Data: volume per atom and lattice parameter c of crystals of space group Cmc2_1 that contain nitrogen

Calculated volume per atom and lattice parameter c of 11 crystals of space group Cmc2_1 that contain nitrogen are given below. Method: SevenNet-0. Program: SevenNet.

| crystal | volume per atom (Å³) | c (Å) |
|---|---|---|
| Hf2N2O | 20.30 | 5.833 |
| AlIn2N3 | 14.05 | 5.519 |
| Mg2SbN3 | 14.00 | 5.460 |
| Ti2N2O | 16.49 | 5.402 |
| Ga2InN3 | 13.00 | 5.397 |
| Ti2SN2 | 18.63 | 5.309 |
| Zn2GaNO2 | 12.24 | 5.302 |
| Al2InN3 | 12.14 | 5.236 |
| Ge2N2O | 14.30 | 5.192 |
| Si2N2O | 12.18 | 4.900 |
| Li2PNO2 | 9.88 | 4.759 |

Volume per atom ranges from 9.88 Å³ for Li2PNO2 to 20.30 Å³ for Hf2N2O. In most cases, the larger the lattice parameter c, the larger the volume per atom. One exception: AlIn2N3, with lattice parameter c 5.519 Å, has a volume per atom of 14.05 Å³, while Ti2SN2, with lattice parameter c 5.309 Å, has 18.63 Å³. So AlIn2N3 has the larger lattice parameter c but its volume per atom is smaller. The lattice parameter c of Ti2SN2 (5.309 Å) is close to that of Zn2GaNO2 (5.302 Å). Their volumes per atom differ clearly: 18.63 Å³ against 12.24 Å³.